We calculated the band gaps of 14 crystals that contain indium with LDA, using GPAW, and the results are given below. All structures had first been relaxed with PBEsol. The mean atomic mass came from the formula, not from the calculations.

| crystal | structure | mean atomic mass (u) | band gap (eV) |
|---|---|---|---|
| InWN2 | P6_3/mmc | 81.67 | 0.000 |
| Nb4Zn3In6Si3 | Pmm2 | 83.81 | 0.000 |
| InBSbAs | Pmm2 | 80.58 | 0.000 |
| In2CoAu4Sn | Pmm2 | 149.40 | 0.000 |
| InNi2Ag | P-6m2 | 85.02 | 0.000 |
| ScGaIn2As4 | P3m1 | 80.50 | 0.145 |
| In6AsP5 | P3m1 | 76.56 | 0.166 |
| Al3Ga2InAs6 | P3m1 | 65.40 | 0.246 |
| GaInBP3 | P3m1 | 48.05 | 0.258 |
| Sc4Al2GaInN8 | Cmmm | 33.15 | 0.749 |
| GaInCdTe4 | I-4 | 115.34 | 0.823 |
| LuScInN3 | Imm2 | 62.79 | 1.022 |
| Sc2InN3 | Immm | 41.13 | 1.042 |
| GaIn3O6 | R-3 | 51.02 | 1.287 |

Across the table, the 4 crystals that contain scandium had a mean band gap of 0.740 eV, and the others one of 0.278 eV. Where the band gap was larger, the mean atomic mass was usually lower.

A counterexample was GaInCdTe4 compared with ScGaIn2As4. Its band gap of 0.823 eV exceeded the 0.145 eV of ScGaIn2As4, but its mean atomic mass of 115.34 u was higher than the 80.50 u of ScGaIn2As4. GaIn3O6 and Sc4Al2GaInN8 likewise departed from the tendency. With 1.287 eV, GaIn3O6 had a larger band gap than Sc4Al2GaInN8, which had 0.749 eV, but the mean atomic mass of GaIn3O6 (51.02 u) was higher than that of Sc4Al2GaInN8 (33.15 u).